# Formation energy, band gap and mean nearest-neighbour distance of crystals of space group Pm-3m

Calculations with PBE+D4 in CP2K were carried out for 12 crystals of space group Pm-3m, and the resulting formation energy, band gap and mean nearest-neighbour distance are collected in the table. Unlike the other columns, the mean atomic mass is taken from the formula rather than from the calculations.

```
crystal   mean atomic mass (u)  formation energy (eV/atom)  band gap (eV)  mean nearest-neighbour distance (Å)
Rb3NaBr4                    75                      -1.853            3.7                               3.4018
RbNa3Br4                    59                      -1.742            3.6                               3.1732
Cs3RbH4                     61                      -0.273            1.8                               3.1230
K3AgCl4                     46                      -1.656            1.9                               3.0587
CsRb3H4                     49                      -0.250            2.5                               3.0375
Ba3BiN                     127                      -0.800            0.0                               3.0236
Lu4Bi3P                    170                      -0.856            0.0                               3.0139
Lu4Sb3P                    137                      -1.107            0.0                               2.9581
KAg3Cl4                     63                      -0.875            1.1                               2.8574
Na3LiCl4                    27                      -1.927            5.2                               2.7781
Ca3BiN                      69                      -1.036            0.3                               2.6522
NaLi3Cl4                    23                      -1.941            5.8                               2.6401
```

Within this table, formation energy cannot be predicted from mean nearest-neighbour distance in any evident way. Of all entries, Rb3NaBr4 has the largest mean nearest-neighbour distance, at 3.4018 Å, while NaLi3Cl4 has the smallest mean nearest-neighbour distance, at 2.6401 Å.